Listed are 8 films with (11-20) faces that contain carbon with their band gap, electron affinity and ionisation energy, as calculated by LDA in SIESTA. Relaxation of the structures had been carried out beforehand with PBEsol.

<table>
<tr><th>crystal</th><th>crystal structure</th><th>film</th><th>band gap (eV)</th><th>electron affinity (eV)</th><th>ionisation energy (eV)</th></tr>
<tr><td>Si5Ge4C(11-20)</td><td>R3m</td><td>3.8 Å</td><td>0.6</td><td>4.558</td><td>5.2</td></tr>
<tr><td>Si3SnC4(11-20)</td><td>P3m1</td><td>8.0 Å</td><td>0.2</td><td>4.865</td><td>5.1</td></tr>
<tr><td>Si3Ge2C(11-20)</td><td>P3m1</td><td>3.6 Å</td><td>0.5</td><td>4.486</td><td>5.0</td></tr>
<tr><td>AlInTeC(11-20)</td><td>R3m</td><td>5.8 Å</td><td>0.3</td><td>4.412</td><td>4.7</td></tr>
<tr><td>Al2TeC(11-20)</td><td>R3m</td><td>7.2 Å</td><td>0.8</td><td>3.945</td><td>4.7</td></tr>
<tr><td>TiSiC2(11-20)</td><td>R3m</td><td>7.9 Å</td><td>0.6</td><td>3.601</td><td>4.2</td></tr>
<tr><td>HfSiC2(11-20)</td><td>R3m</td><td>8.2 Å</td><td>0.7</td><td>3.142</td><td>3.8</td></tr>
<tr><td>Cs4CuRhC4(11-20)</td><td>P-3m1</td><td>8.4 Å</td><td>0.8</td><td>0.943</td><td>1.7</td></tr>
</table>

The electron affinity and the band gap tend to move in opposite directions, a larger electron affinity usually being accompanied by a smaller band gap. One departure from this is found for Si5Ge4C(11-20) compared with AlInTeC(11-20). The electron affinity is larger for Si5Ge4C(11-20) (4.558 eV against 4.412 eV), but the band gap is larger (0.6 eV against 0.3 eV).